### Survey of minimum direct gaps across crystals that contain oxygen

The table below gives the minimum direct gaps of 13 crystals that contain oxygen, calculated with revPBE in GPAW 26.7.0. Prior to these calculations, all structures had been relaxed using LDA. The column for mean atomic mass follows from each formula alone and is independent of the calculations. These results do not establish that all the crystals listed can be made, and some of them exist only on paper.

```
crystal	structure	minimum direct gap (eV)	mean atomic mass (u)
NbAlO4	Cmmm	1.535	31
Ta2O5	I4/mmm	1.741	63
BaTiO3	cubic perovskite	1.989	47
SrCaSn2O6	Imm2	2.458	46
TiO2	I4_1/amd	2.566	27
AlInO3	R32	3.154	38
LiNbO3	R3c	3.560	30
LiGaO2	Pna2_1	3.745	27
ZrO2	fluorite	3.835	41
ZrO2	I4_1/amd	4.004	41
SrCaHf2O6	Imm2	4.149	58
Ca2TaAlO6	I4/m	4.220	38
LiGaO2	R-3m	4.724	27
```

The minimum direct gap ranges from 1.535 eV for NbAlO4 up to 4.724 eV for LiGaO2 (R-3m). No clear relationship between the minimum direct gap and the mean atomic mass emerges from this table. The 3 crystals that contain lithium have a mean minimum direct gap of 4.010 eV, against 2.965 eV for the rest.